# Crystals of three elements and their densities of states near the Fermi level

For this table we took 13 crystals of three elements and ran PBE calculations in Elk to get their densities of states near the Fermi level. Before any of this, the crystal structures had been relaxed with PBEsol. The mean atomic mass column came from the formulas, not from the calculations.

```
crystal                    mean atomic mass (u)  DOS within 0.2 eV of the Fermi level (states/eV per atom)
Pt2SiGe (P2_1/m)                         122.72                                                      0.247
CaNbO3 (cubic perovskite)                 36.20                                                      0.237
Sc4CN3 (Pm-3m)                            29.23                                                      0.236
TiNbAl2 (I4/mmm)                          48.68                                                      0.662
HfNiSi4 (R-3m)                            58.25                                                      0.322
W2SiGe (P-6m2)                           117.10                                                      0.322
Re3Bi2S3 (P-62m)                         134.10                                                      0.860
TiTaAl2 (I4/mmm)                          70.70                                                      0.612
LaCoO3 (cubic perovskite)                 49.17                                                      0.782
Ti3NbSi4 (Pmmm)                           43.61                                                      0.577
GeSnPb2 (Pmm2)                           151.44                                                      0.261
Zr4WC5 (R-3m)                             60.88                                                      0.235
HfNbN2 (P-6m2)                            74.85                                                      0.338
```

- Knowing the density of states near the Fermi level of a crystal in this set told us little about its mean atomic mass.
- We grouped together the 3 crystals that contain titanium. Their density of states near the Fermi level averaged 0.617 states/eV per atom, while the other crystals averaged 0.384 states/eV per atom.
- For density of states near the Fermi level, the range ran from 0.235 states/eV per atom for Zr4WC5 up to 0.860 states/eV per atom for Re3Bi2S3.